The following 7 point defects in crystals that contain tantalum were calculated with PBE, using VASP. For each crystal the table shows the change in volume per atom and maximum atomic spin moment.

| crystal | crystal structure | defect | change in volume (%) | max. spin moment of an atom (μB) |
|---|---|---|---|---|
| Ta2O5 | Cmmm | 10% P | -0.171 | 0.373 |
| TaFeNiPt | P4mm | 12.5% Pd | -0.035 | 2.914 |
| Ba2LaTaO6 | R-3 | 16.7% N | 1.828 | 0.508 |
| ScTa2AlO8 | Imm2 | N-doped, cell of 36 atoms | 0.533 | 0.443 |
| LaTi2TaO8 | I-4m2 | Ga-doped, cell of 36 atoms | -0.316 | 0.084 |
| TaNbO5 | Pm | N-doped, cell of 28 atoms | 0.586 | 0.461 |
| LaCeTa2S2 | P4mm | Sc-doped, cell of 24 atoms | -1.742 | 0.425 |

Looking at the maximum atomic spin moment column, the largest value is 2.914 μB for TaFeNiPt with 12.5% Pd and the smallest is 0.084 μB for Ga-doped LaTi2TaO8. The change in volume per atom and the maximum atomic spin moment tend to go together in this table: a larger change in volume per atom usually comes with a larger maximum atomic spin moment. The trend does not hold for N-doped TaNbO5 and TaFeNiPt with 12.5% Pd. The change in volume per atom is 0.586 % for N-doped TaNbO5 and -0.035 % for TaFeNiPt with 12.5% Pd, while the maximum atomic spin moment is 0.461 μB and 2.914 μB respectively, so the maximum atomic spin moment of N-doped TaNbO5 is smaller.